# Films with (001) faces compared by work function and density of states near the Fermi level

The table lists work function and density of states near the Fermi level for 13 films with (001) faces, calculated at the PBE level with VASP 6.6.1.

```
crystal            crystal structure                     film  work function (eV)  DOS within 0.2 eV of the Fermi level (states/eV per atom)
TiMo(001)                          –  10 Å, Ti at the surface                 3.4                                                      1.344
Hf2TiN3(001)                    Immm                   18.9 Å                 3.7                                                      0.505
Al6Ni2Cu4Pt3(001)                  –  13 Å, Ni at the surface                 4.2                                                      0.314
Ta2Fe(001)                         –  10 Å, Fe at the surface                 4.2                                                      1.556
WGe(001)                       P2_13                    7.5 Å                 4.3                                                      0.534
TiWO4(001)                    P2_1/c                    7.5 Å                 4.3                                                      0.423
Ti2PtRu2Si(001)                    –   7 Å, Pt at the surface                 4.3                                                      0.692
PtRu2(001)                      Immm                   16.5 Å                 4.4                                                      1.348
MoSi2(001)                    I4/mmm                    3.9 Å                 4.4                                                      1.145
InAs(001)                          –  14 Å, As at the surface                 4.6                                                      0.643
Ni3Pt2(001)                     C2/m                   12.6 Å                 4.8                                                      1.535
Au(001)                            –  12 Å, Au at the surface                 4.9                                                      0.291
AgAu4(001)                         –   7 Å, Au at the surface                 5.0                                                      0.274
```

The work function appears unrelated to the density of states near the Fermi level within this set. The work function ranges from 3.4 eV for TiMo(001) to 5.0 eV for AgAu4(001).